Results for crystals that contain phosphorus: density, shear modulus, maximum zone-centre phonon frequency without LO shift and elastic constant C12

The following table holds the density, shear modulus, maximum zone-centre phonon frequency without LO shift and elastic constant C12 of 13 crystals that contain phosphorus. Each value was obtained from a MACE-MPA-0 calculation in MACE 0.3.16.

| crystal | structure | density (g/cm³) | shear modulus (GPa) | max. phonon at Γ, no LO shift (cm⁻¹) | C12 (GPa) |
|---|---|---|---|---|---|
| Y2PCl3 | P4/mmm | 3.143 | 29.2 | 243.90 | 26.3 |
| Al3CuP2Se2 | P-4m2 | 3.517 | 32.4 | 423.64 | 32.7 |
| In5SbP4 | I-4 | 4.833 | 25.3 | 315.40 | 44.0 |
| Al2AsP | P-4m2 | 3.024 | 40.9 | 385.69 | 44.5 |
| La4P2S3 | P-6m2 | 4.552 | 19.5 | 327.99 | 48.8 |
| Al2SbP | P3m1 | 3.447 | 31.3 | 394.50 | 51.0 |
| Y4P2Se3 | P-6m2 | 4.410 | 15.5 | 231.07 | 56.0 |
| AlGa4P5 | R3m | 3.667 | 41.5 | 427.06 | 56.6 |
| SrLi2MgAsPO8 | P3 | 3.677 | 46.0 | 1013.24 | 63.9 |
| TaNb3P3C | R3m | 7.846 | 64.3 | 501.49 | 106.0 |
| BP | zinc blende | 2.988 | 94.8 | 489.62 | 117.4 |
| ScRh6AsP3 | P-6 | 8.613 | 42.4 | 396.12 | 122.9 |
| TaV2MoP4 | P-6m2 | 7.372 | 128.3 | 305.71 | 126.5 |

Among these crystals, TaV2MoP4 reaches the highest elastic constant C12. The crystal with the lowest elastic constant C12 is Y2PCl3. As a rule, a higher elastic constant C12 goes with a higher shear modulus, though the rule need not hold for every pair. Compare Y4P2Se3 with Al3CuP2Se2. The elastic constant C12 is 56.0 GPa for Y4P2Se3 and 32.7 GPa for Al3CuP2Se2. The shear modulus, however, is 15.5 GPa for Y4P2Se3 and 32.4 GPa for Al3CuP2Se2, so it is lower for Y4P2Se3. Averaged over the 4 crystals that contain aluminium, the elastic constant C12 is 46.2 GPa. For the remaining crystals the mean is 79.1 GPa.

Calculations of this kind do not show whether all of these crystals can be made. Some of them exist only on paper.